### Crystals that contain oxygen and their calculated density, mean nearest-neighbour distance, Debye temperature and longitudinal speed of sound

For 9 crystals that contain oxygen, the density, mean nearest-neighbour distance, Debye temperature and longitudinal speed of sound listed in the table are results of calculations carried out with the unnamed plane-wave code at the PBEsol level.

| crystal | structure | density (g/cm³) | mean nearest-neighbour distance (Å) | elastic Debye temperature (K) | longitudinal speed of sound (km/s) |
|---|---|---|---|---|---|
| Y2O3 | P-4m2 | 4.89 | 2.2502 | 418.59 | 6.08 |
| ScAl2InO6 | Cm | 4.84 | 1.9199 | 450.93 | 6.90 |
| SbO2 | C2/c | 6.65 | 2.0065 | 434.33 | 5.16 |
| Sr3MgO4 | P4/mmm | 4.75 | 2.3019 | 476.44 | 6.11 |
| Mg2NiO3 | Immm | 4.70 | 2.0836 | 770.17 | 8.31 |
| HfSiO4 | Pmn2_1 | 7.40 | 1.8601 | 635.18 | 7.47 |
| AlGa2Au3O6 | C2/m | 10.13 | 1.9765 | 371.01 | 5.12 |
| Y2O3 | Pnma | 5.98 | 2.2539 | 504.35 | 6.55 |
| LaSbO3 | R3m | 5.02 | 2.0481 | 205.71 | 3.72 |

The data suggest that the longitudinal speed of sound is generally higher in crystals whose Debye temperature is higher. A counterexample is provided by SbO2, whose Debye temperature is higher than that of Y2O3 (P-4m2) (434.33 K against 418.59 K) while its longitudinal speed of sound is lower (5.16 km/s against 6.08 km/s). LaSbO3 has the lowest longitudinal speed of sound in the table, 3.72 km/s, whereas that of Mg2NiO3, 8.31 km/s, is the highest.